# Calculated effective electron mass and density of crystals that contain titanium

For 13 crystals that contain titanium, the table gives the effective electron mass and density as calculated with PBEsol+U in VASP 6.6.1.

```
crystal	electron mass (mₑ)	density (g/cm³)
HfTiPb2O6 (Pmm2)	0.300	9.178
TiSnPb2O6 (Fm-3m)	0.283	8.703
TiSnPb2O6 (I4mm)	0.318	8.632
TiSnPb2O6 (Pm)	0.435	8.544
Ba2TiPbO6 (Fm-3m)	0.393	7.253
ZrHfTiGeO8 (P222)	2.224	6.948
Ba2TiSnO6 (P4/mmm)	0.308	6.577
ZrHfTi2O8 (P422)	3.313	6.554
HfTiSi2O8 (Immm)	0.757	5.854
BaSrZrTiO6 (F-43m)	0.585	5.717
BaSrTi2O6 (P4/mmm)	0.636	5.508
TiCdSb2S6 (R3)	0.584	4.455
CaTiSb2S6 (R3)	1.459	3.793
```

- No crystal here exceeds ZrHfTi2O8 in effective electron mass, and none falls below TiSnPb2O6 (Fm-3m).
- On the whole, a larger effective electron mass goes with a lower density.
- ZrHfTiGeO8 and TiCdSb2S6 depart from this pattern. The effective electron mass is larger for ZrHfTiGeO8 (2.224 mₑ) than for TiCdSb2S6 (0.584 mₑ), yet the density of ZrHfTiGeO8, at 6.948 g/cm³, is higher than the 4.455 g/cm³ found for TiCdSb2S6.
- Among the crystals, 3 contain zirconium. Their effective electron masses average 2.041 mₑ, those of the others 0.547 mₑ.